Here are the minimum direct gaps of 7 crystals that contain oxygen, as obtained from r2SCAN+rVV10 calculations with VASP 6.6.1. Before these calculations, the structures had been relaxed with PBE. The mean atomic mass is not a calculated result. It follows directly from the chemical formula.

```
crystal,structure,minimum direct gap (eV),mean atomic mass (u)
GeO2,P4_12_12,3.609,34.9
KLaTi2O6,P4/mmm,2.476,37.0
NbAsO4,Cmcm,1.664,38.6
SrTi2SnO6,P4/mmm,1.919,39.8
Ga3InO6,Cm,1.874,42.0
Rb2TaNbO6,P4/mmm,2.214,54.1
Cd2SnO4,Pbam,0.901,58.2
```

There is a tendency for the minimum direct gap to be smaller where the mean atomic mass is higher. Rb2TaNbO6 and NbAsO4 go against this: the mean atomic mass of Rb2TaNbO6 is higher (54.1 u against 38.6 u), yet its minimum direct gap is larger (2.214 eV against 1.664 eV). GeO2 has the largest minimum direct gap in the table at 3.609 eV, and Cd2SnO4 the smallest minimum direct gap at 0.901 eV.

Not all of these crystals are necessarily possible to make, and calculations like these cannot decide that. Some exist only on paper.